What follows is a table of 12 point defects in crystals that contain arsenic. For each, the density of states near the Fermi level and distance to the site's neighbours come from calculations with r2SCAN, carried out in the unnamed code.

| crystal | crystal structure | defect | DOS within 0.4 eV of the Fermi level (states/eV per atom) | mean distance to neighbours (Å) |
|---|---|---|---|---|
| Al4Ga3As4N3 | Imm2 | 12.5% Si | 0.112 | 2.383 |
| Al5GaAs3N3 | P3m1 | 5% Hg | 0.076 | 2.445 |
| ZnSiAs2 | R3m | 25% Ga | 0.177 | 2.454 |
| Ga2AsN | R3m | Sb-doped, cell of 28 atoms | 0.126 | 2.504 |
| SrCu4As2 | R-3m | 25% S | 0.206 | 2.535 |
| Ga2SbAs | R3m | Sn-doped, cell of 32 atoms | 0.082 | 2.583 |
| GaInSbAs | R3m | S-doped, cell of 28 atoms | 0.109 | 2.594 |
| Cu3AsS4 | I-42m | Br-doped, cell of 32 atoms | 0.338 | 2.624 |
| NaLiSn4As4 | P2/m | Sb-doped, cell of 30 atoms | 0.218 | 2.671 |
| AlAs | rock salt | Cd-doped, cell of 32 atoms | 0.353 | 2.757 |
| ThSc3As4 | Pm-3m | 25% Sn | 0.255 | 2.887 |
| SnAs | rock salt | 6.25% Sb | 0.331 | 2.973 |

No crystal here exceeds Cd-doped AlAs in density of states near the Fermi level, which reaches 0.353 states/eV per atom, and none falls below Al5GaAs3N3 with 5% Hg, at 0.076 states/eV per atom. Crystals with a larger distance to the site's neighbours tend to have a higher density of states near the Fermi level as well. The tendency does not hold everywhere. Compared with ZnSiAs2 with 25% Ga, Sn-doped Ga2SbAs has a larger distance to the site's neighbours (2.583 Å against 2.454 Å) but a lower density of states near the Fermi level (0.082 states/eV per atom against 0.177 states/eV per atom). The tendency does not hold for S-doped GaInSbAs and Sb-doped Ga2AsN either. Here S-doped GaInSbAs is the crystal with the larger distance to the site's neighbours, 2.594 Å as opposed to 2.504 Å, while its density of states near the Fermi level (0.109 states/eV per atom) is lower than that of Sb-doped Ga2AsN (0.126 states/eV per atom).